The table lists maximum shift of a host atom and defect formation energy for 8 point defects in crystals that contain niobium, calculated with PET-OMat-S+D3(BJ) in UPET 0.3.1.

| crystal | crystal structure | defect | max. shift of a host atom (Å) | defect formation energy (eV) |
|---|---|---|---|---|
| TaNbP2 | Imm2 | Nb-on-Ta antisite, −2% biaxial strain in the (001) plane, cell of 36 atoms | 0.004 | -0.10 |
| NbFeSb | half-Heusler | Nb vacancy, cell of 23 atoms | 0.062 | 3.25 |
| RbNbO3 | P4mm | Rb vacancy, cell of 29 atoms | 0.111 | 4.10 |
| Nb2AsP | Cm | Nb vacancy (site 1 of 4), cell of 23 atoms | 0.113 | 3.90 |
| Li2TaNbO6 | R3 | Ta-on-Li antisite (site 1 of 2), cell of 40 atoms | 0.221 | 2.52 |
| NaNbO3 | R-3 | Nb vacancy, cell of 39 atoms | 0.287 | 16.16 |
| NbS2Cl2 | C2/m | Nb vacancy, cell of 29 atoms | 0.386 | 5.04 |
| LiNbO3 | R3c | Nb vacancy, cell of 39 atoms | 0.533 | 16.66 |

The maximum shift of a host atom spans from 0.004 Å for the Nb-on-Ta antisite in TaNbP2 to 0.533 Å for the Nb vacancy in LiNbO3. Crystals whose defect formation energy is higher tend to have a larger maximum shift of a host atom as well. One case against the tendency is the Rb vacancy in RbNbO3 versus the Ta-on-Li antisite in Li2TaNbO6: defect formation energy 4.10 eV against 2.52 eV, but maximum shift of a host atom 0.111 Å against 0.221 Å, so the maximum shift of a host atom of the Rb vacancy in RbNbO3 is smaller. These defects carry no charge, and their energies assume atoms exchanged with the pure elements.